GPAW calculations with HSE06@PBE give the band gap, ionisation energy and electron affinity listed here for 9 films that contain yttrium. Before these calculations, each structure was relaxed with PBE.

| crystal | crystal structure | film | band gap (eV) | ionisation energy (eV) | electron affinity (eV) |
|---|---|---|---|---|---|
| YZnAsO(100) | P4/nmm | 5.9 Å | 1.0 | 3.9 | 2.955 |
| YN(001) | rock salt | 14.7 Å | 1.3 | 4.0 | 2.637 |
| YAlGaN3(100) | P2_1 | 5.1 Å | 2.5 | 4.2 | 1.706 |
| YBiO3(11-20) | P3m1 | 5.6 Å | 3.5 | 5.1 | 1.618 |
| YTaO4(100) | I-4m2 | 6.0 Å | 3.5 | 6.8 | 3.254 |
| Ba2YTaO6(110) | Fm-3m | 6.0 Å | 3.6 | 6.1 | 2.548 |
| Y2O3(0001) | R-3c | 15.2 Å | 3.7 | 4.7 | 0.969 |
| LuYO3(11-20) | P3m1 | 5.4 Å | 3.8 | 5.3 | 1.506 |
| LaLu2YO6(11-20) | – | 8 Å, Y at the surface | 4.2 | 5.7 | 1.544 |

YTaO4(100) has the highest ionisation energy in the table, 6.8 eV, and YZnAsO(100) the lowest, 3.9 eV. Where the ionisation energy is higher, the band gap is usually larger too. YTaO4(100) does not fit this trend. Its ionisation energy is higher than that of LuYO3(11-20) (6.8 eV against 5.3 eV), yet its band gap is smaller (3.5 eV against 3.8 eV).